**Crystals of three elements: Young's modulus, band gap and elastic constant C11**

The table lists Young's modulus, band gap and elastic constant C11 for 6 crystals of three elements, calculated with LDA in CP2K 2026.2.

```
crystal	structure	Young's modulus (GPa)	band gap (eV)	C11 (GPa)
TiSiC2	P-4m2	169	0.24	381.0
Si4GeSn	I-4m2	136	0.27	163.6
Mo2Te3Se	P-3m1	82	0.40	149.6
GeSn2C	R3m	107	0.00	128.0
LaCdHg2	Heusler	57	0.00	97.8
Bi2SbTe3	P3m1	65	0.00	83.6
```

As a rule, though not without exceptions, the band gap is larger for crystals whose elastic constant C11 is higher. The comparison of TiSiC2 with Mo2Te3Se runs against the tendency: the elastic constant C11 of TiSiC2 is higher (381.0 GPa against 149.6 GPa), whereas its band gap is smaller (0.24 eV against 0.40 eV).